**Work function, surface energy and density of states near the Fermi level of films with (001) faces**

Here the work function, surface energy and density of states near the Fermi level of 9 films with (001) faces are shown. Each value was calculated in VASP, with PBE as the method.

<table>
<tr><th>crystal</th><th>crystal structure</th><th>film</th><th>work function (eV)</th><th>surface energy (J/m²)</th><th>DOS within 0.2 eV of the Fermi level (states/eV per atom)</th></tr>
<tr><td>Ti2NbN3(001)</td><td>I4/mmm</td><td>12.9 Å</td><td>3.20</td><td>1.31</td><td>0.486</td></tr>
<tr><td>Nb2MnSi6(001)</td><td>C222</td><td>13.1 Å</td><td>3.82</td><td>1.94</td><td>0.511</td></tr>
<tr><td>YGe(001)</td><td>Cmcm</td><td>11.9 Å</td><td>3.22</td><td>1.04</td><td>0.520</td></tr>
<tr><td>VC(001)</td><td>rock salt</td><td>10.4 Å</td><td>4.27</td><td>1.22</td><td>0.588</td></tr>
<tr><td>Fe4B3(001)</td><td>C2/c</td><td>3.7 Å</td><td>4.46</td><td>3.31</td><td>0.817</td></tr>
<tr><td>W(001)</td><td>bcc</td><td>11.1 Å</td><td>4.09</td><td>3.98</td><td>0.867</td></tr>
<tr><td>Ti3Al2Cu(001)</td><td>P2/m</td><td>20.4 Å</td><td>4.40</td><td>1.74</td><td>0.975</td></tr>
<tr><td>Fe(001)</td><td>Fd-3m</td><td>7.7 Å</td><td>4.04</td><td>2.53</td><td>1.067</td></tr>
<tr><td>IrRu(001)</td><td>Pmmn</td><td>9.5 Å</td><td>4.83</td><td>3.50</td><td>1.432</td></tr>
</table>

A higher density of states near the Fermi level mostly goes with a larger work function in this table, but not in every case. Not all crystals follow the trend, as Fe(001) and Fe4B3(001) show. The density of states near the Fermi level is higher for Fe(001) (1.067 states/eV per atom versus 0.817 states/eV per atom), but the work function of Fe(001), 4.04 eV, is smaller than that of Fe4B3(001), 4.46 eV. The highest density of states near the Fermi level in the table is found for IrRu(001) (1.432 states/eV per atom), and the lowest density of states near the Fermi level for Ti2NbN3(001) (0.486 states/eV per atom).